**Lattice parameter c and band gap of crystals of space group P2/m that contain oxygen**

Using PBE+D3(BJ) in CP2K 2026.2, we calculated the lattice parameter c and band gap of 6 crystals of space group P2/m that contain oxygen, and the results are listed below. The column for mean atomic mass is taken from the formula of each crystal, not from the calculations.

| crystal | mean atomic mass (u) | c (Å) | band gap (eV) |
|---|---|---|---|
| InAg7O4 | 77.8 | 7.5358 | 0.22 |
| InCu7O4 | 52.0 | 6.9610 | 0.00 |
| AuBiH4O4 | 47.4 | 6.6779 | 2.12 |
| AgBiH4O4 | 38.5 | 6.5618 | 0.85 |
| CuBiH4O4 | 34.1 | 6.2220 | 0.00 |
| LiBiH4O4 | 28.4 | 5.8585 | 1.55 |

Moving one element down its group gives the series CuBiH4O4 0.00 eV, AgBiH4O4 0.85 eV, AuBiH4O4 2.12 eV. The band gap increases at each step. For these crystals, band gap and mean atomic mass do not follow each other in any clear way.